# Data for films with (11-20) faces: calculated surface energy, density of states near the Fermi level, mean nearest-neighbour distance and band gap

The table below lists the surface energy, density of states near the Fermi level, mean nearest-neighbour distance and band gap of 8 films with (11-20) faces. All values were calculated with PBEsol in GPAW.

| crystal | crystal structure | film | surface energy (J/m²) | DOS within 0.2 eV of the Fermi level (states/eV per atom) | mean nearest-neighbour distance (Å) | band gap (eV) |
|---|---|---|---|---|---|---|
| CoNi(11-20) | R-3m | 7.3 Å | 2.830 | 1.3 | 2.3605 | 0.000 |
| TaNbC2(11-20) | P-6m2 | 7.6 Å | 2.754 | 0.4 | 2.1295 | 0.000 |
| WP(11-20) | WC type | 11.3 Å | 2.631 | 0.6 | 2.4243 | 0.000 |
| WSiC2(11-20) | P3m1 | 9.3 Å | 2.258 | 0.3 | 1.8967 | 0.000 |
| LiIr(11-20) | WC type | 6.6 Å | 2.154 | 1.0 | 2.5658 | 0.000 |
| TaSi2C3(11-20) | P3m1 | 7.0 Å | 1.408 | 0.4 | 1.7977 | 0.000 |
| Y2In(11-20) | P6_3/mmc | 5.3 Å | 1.019 | 1.6 | 3.1757 | 0.000 |
| AlInTeC(11-20) | R3m | 5.4 Å | 0.619 | 0.6 | 2.2218 | 0.000 |

The largest mean nearest-neighbour distance in the table belongs to Y2In(11-20) (3.1757 Å). The smallest mean nearest-neighbour distance belongs to TaSi2C3(11-20) (1.7977 Å). As a rule, crystals with a larger mean nearest-neighbour distance also have a higher density of states near the Fermi level, though the tendency is not strict. Compare WP(11-20) with CoNi(11-20): the mean nearest-neighbour distance of WP(11-20) is larger (2.4243 Å against 2.3605 Å), while its density of states near the Fermi level is lower (0.6 states/eV per atom against 1.3 states/eV per atom). This runs against the tendency.